Table of substitution energy and distance to the site's neighbours for bismuth-doped crystals

Below are 12 bismuth-doped crystals with their substitution energy and distance to the site's neighbours. The values come from calculations with r2SCAN, run in VASP.

```
crystal     crystal structure                      defect  substitution energy (eV)  mean distance to neighbours (Å)
Ba2ZrSnO6              P4/mmm  Bi-doped, cell of 40 atoms                       9.0                            2.177
Zr3TiO8                 I-42m  Bi-doped, cell of 24 atoms                       8.8                            2.180
ZrC                 rock salt  Bi-doped, cell of 32 atoms                       7.8                            2.470
SrO                 rock salt  Bi-doped, cell of 32 atoms                       6.2                            2.486
Nb4Al2CN                P-3m1  Bi-doped, cell of 32 atoms                       5.7                            2.721
Ge3Sn3N8                 R-3m  Bi-doped, cell of 28 atoms                       3.5                            2.263
Mg2Si2AsP3                 C2  Bi-doped, cell of 64 atoms                       1.5                            2.691
CdHg2Te3                 P3m1  Bi-doped, cell of 24 atoms                       1.4                            2.846
Cd2HgTe2S                P3m1  Bi-doped, cell of 24 atoms                       1.3                            2.835
TiSnO3                   P4mm  Bi-doped, cell of 30 atoms                       1.0                            2.368
Al4SbAs3                 Pmm2  Bi-doped, cell of 32 atoms                       0.6                            2.674
AuSb2                    Pa-3  Bi-doped, cell of 24 atoms                       0.1                            2.895
```

The distance to the site's neighbours and the substitution energy tend to move in opposite directions. A larger distance to the site's neighbours mostly goes with a lower substitution energy. One exception is Bi-doped Nb4Al2CN. It has a larger distance to the site's neighbours than Bi-doped TiSnO3 (2.721 Å against 2.368 Å), but a higher substitution energy (5.7 eV against 1.0 eV). The trend likewise fails for Bi-doped CdHg2Te3 and Bi-doped Al4SbAs3. With 2.846 Å, Bi-doped CdHg2Te3 has a larger distance to the site's neighbours than Bi-doped Al4SbAs3 at 2.674 Å. But Bi-doped CdHg2Te3 has a higher substitution energy: 1.4 eV against 0.6 eV.

The defects are neutral. Their energies are for atoms exchanged with the pure elements.